### How crystals that contain molybdenum compare in density of states near the Fermi level and Fermi velocity

Here are 6 crystals that contain molybdenum, each with its density of states near the Fermi level and Fermi velocity. The numbers come from calculations with vdW-DF2, run in SIESTA. A separate method, LDA, was used to relax the structures first.

```
crystal           DOS within 0.2 eV of the Fermi level (states/eV per atom)  mean Fermi velocity (×10⁵ m/s)
TiMoCN (P3m1)                                                          0.50                           3.007
ZrMoCN (P3m1)                                                          0.38                           3.663
HfMoCN (P3m1)                                                          0.34                           3.962
MoAs (NiAs type)                                                       0.50                           5.270
MoP (NiAs type)                                                        0.43                           5.947
MoN (NiAs type)                                                        0.47                           6.959
```

Sorting the crystals by density of states near the Fermi level does not sort them by Fermi velocity in any recognisable way. Split the table in two. The 3 crystals that contain carbon average 0.41 states/eV per atom in density of states near the Fermi level, and the remaining ones average 0.47 states/eV per atom. In TiMoCN 0.50 states/eV per atom, ZrMoCN 0.38 states/eV per atom, HfMoCN 0.34 states/eV per atom, a single element moves down its group. The density of states near the Fermi level drops steadily along the way.